# Table of lattice parameter a and lattice parameter b for crystals of space group Pmn2_1 that contain silicon

We calculated the lattice parameter a and lattice parameter b of 6 crystals of space group Pmn2_1 that contain silicon. The method was r2SCAN+rVV10. The program was the unnamed code. The results are collected in the table below.

<table>
<tr><th>crystal</th><th>a (Å)</th><th>b (Å)</th></tr>
<tr><td>NiPdSi2</td><td>3.39</td><td>5.3682</td></tr>
<tr><td>NiRuSi2</td><td>3.02</td><td>5.4149</td></tr>
<tr><td>CoAuSi2</td><td>3.48</td><td>5.4324</td></tr>
<tr><td>NiPtSiGe</td><td>3.53</td><td>5.4392</td></tr>
<tr><td>PdPtSiGe</td><td>3.56</td><td>5.7178</td></tr>
<tr><td>NiIrSi2</td><td>3.44</td><td>5.2150</td></tr>
</table>

The lattice parameter b is largest for PdPtSiGe. Its value is 5.7178 Å. The lattice parameter b is smallest for NiIrSi2. Its value is 5.2150 Å. There is a tendency in the table. Crystals with a larger lattice parameter a generally show a larger lattice parameter b. It holds for most crystals, but not necessarily for all. Be careful with this trend. For NiIrSi2, the lattice parameter a is 3.44 Å and the lattice parameter b is 5.2150 Å. For NiRuSi2, the lattice parameter a is 3.02 Å and the lattice parameter b is 5.4149 Å. Here the larger lattice parameter a comes with a lattice parameter b that is smaller.